I calculated the energy above the bulk and effective electron mass of 7 sheets that contain iodine with r2SCAN+D3(BJ), using GPAW, and collect the results in the table below.

```
crystal          form  energy above the bulk (J/m²)  electron mass (mₑ)
CuI          5 layers                          0.31               0.242
HgI2         3 layers                          0.20               0.271
PbI2         2 layers                          0.17               0.273
MgZnI4       2 layers                          0.20               0.384
MgI2     single layer                          0.18               0.392
SbI3     single layer                          0.18               0.427
InTeI    single layer                          0.21               1.177
```

At 0.31 J/m², the energy above the bulk of CuI is the highest in the table. The lowest energy above the bulk, 0.17 J/m², belongs to PbI2. The effective electron mass and the energy above the bulk show no consistent relation across these crystals.